The table lists the minimum optical phonon frequency and elastic constant C33 of 9 crystals of space group P-6m2, calculated with MACE-MPA-0 in MACE.

| crystal | min. optical phonon at Γ (cm⁻¹) | C33 (GPa) |
|---|---|---|
| In2Se2S | -122 | 126 |
| ScGaIn2Te6 | -82 | 68 |
| La4P2O3 | -74 | 167 |
| Ca3TiAs2C | -36 | 83 |
| MgIn2SnO6 | -27 | 167 |
| HfTaWC | 20 | 270 |
| Cr3Fe3Bi2 | 53 | 127 |
| Ti12TlSnPb2 | 59 | 189 |
| TiCo6Mo | 117 | 348 |

The elastic constant C33 generally follows the minimum optical phonon frequency. A higher minimum optical phonon frequency usually comes with a higher elastic constant C33, though not in every case. One counterexample is Cr3Fe3Bi2, whose minimum optical phonon frequency of 53 cm⁻¹ is higher than that of La4P2O3 (-74 cm⁻¹), although its elastic constant C33, 127 GPa, is lower than the 167 GPa of La4P2O3. In the table of phonon frequencies, negative values stand for imaginary frequencies, which indicate that the structure is not stable in this form.